### Results for sheets that contain sulfur: band gap and mean nearest-neighbour distance

The table below lists the band gap and mean nearest-neighbour distance of 9 sheets that contain sulfur, calculated with PBE in Quantum ESPRESSO.

| crystal | band gap (eV) | mean nearest-neighbour distance (Å) |
|---|---|---|
| NbPtS4 | 0.00 | 2.435 |
| W3Se2S4 | 1.74 | 2.446 |
| NbReS4 | 1.24 | 2.410 |
| Zr2HfS6 | 1.21 | 2.559 |
| Mo3Se2S4 | 1.59 | 2.441 |
| ReMoSe2S2 | 0.00 | 2.438 |
| TaReS4 | 1.19 | 2.411 |
| Nb2PdSe5S | 0.00 | 2.517 |
| VReS4 | 1.14 | 2.355 |

Sorting the crystals by band gap did not bring the mean nearest-neighbour distance into any clear order.